# Crystals with the Heusler structure that contain iridium: density of states near the Fermi level, volume per atom and Fermi velocity

LDA calculations performed in SIESTA 5.4.2 provide the density of states near the Fermi level, volume per atom and Fermi velocity of the 8 crystals with the Heusler structure that contain iridium collected here. The mean atomic mass is included for reference. It is derived from the formula rather than from the calculations.

```
crystal  DOS within 0.2 eV of the Fermi level (states/eV per atom)  volume per atom (Å³)  mean atomic mass (u)  mean Fermi velocity (×10⁵ m/s)
LiIr2Sn                                                       0.27                  14.4                127.52                            9.16
LiIn2Ir                                                       0.36                  16.4                107.20                            9.04
LiGa2Ir                                                       0.39                  13.4                 84.65                            8.14
GaCu2Ir                                                       0.43                  12.5                 97.26                            7.00
Sc2ZnIr                                                       0.53                  16.2                 86.88                            5.22
LiSc2Ir                                                       0.60                  16.2                 72.27                            4.21
Al2CoIr                                                       0.42                  12.1                 76.28                            3.54
FeIr2Sn                                                       1.49                  14.8                139.75                            1.72
```

The volume per atom ranges from 12.1 Å³ for Al2CoIr to 16.4 Å³ for LiIn2Ir. Volume per atom and mean atomic mass do not appear to be related in any clear way here.